# Crystals of space group Imm2: calculated density, volume per atom and minimum direct gap

We calculated density, volume per atom and minimum direct gap for 9 crystals of space group Imm2. The method was PBE, and the program was CP2K. The mean atomic mass column is derived from the formula alone.

| crystal | mean atomic mass (u) | density (g/cm³) | volume per atom (Å³) | minimum direct gap (eV) |
|---|---|---|---|---|
| AlIn2P3 | 58 | 3.941 | 24.547 | 1.1 |
| Ga2InP3 | 58 | 4.224 | 22.745 | 0.9 |
| SiGe2 | 58 | 4.232 | 22.672 | 0.8 |
| SnSiO4 | 35 | 2.717 | 21.468 | 2.5 |
| BaCaZr2O6 | 46 | 5.244 | 14.434 | 3.7 |
| ZrTiPb2O6 | 65 | 7.712 | 13.984 | 2.8 |
| BaCaHf2O6 | 63 | 7.505 | 13.947 | 4.2 |
| BaCaTi2O6 | 37 | 4.732 | 12.954 | 2.4 |
| Mg2SiH2O5 | 16 | 2.166 | 12.166 | 4.4 |

Mg2SiH2O5 has the largest minimum direct gap in the table, at 4.4 eV. SiGe2 has the smallest, at 0.8 eV. Where the minimum direct gap is larger, the volume per atom is usually smaller. BaCaZr2O6 and BaCaTi2O6 go against the tendency. The minimum direct gap is larger for BaCaZr2O6, at 3.7 eV against 2.4 eV. Its volume per atom is still larger, at 14.434 Å³ against 12.954 Å³. Each step down the group in BaCaTi2O6 2.4 eV, BaCaZr2O6 3.7 eV, BaCaHf2O6 4.2 eV brings a rise in the minimum direct gap. The 6 crystals that contain oxygen have a mean minimum direct gap of 3.3 eV. The others average 0.9 eV.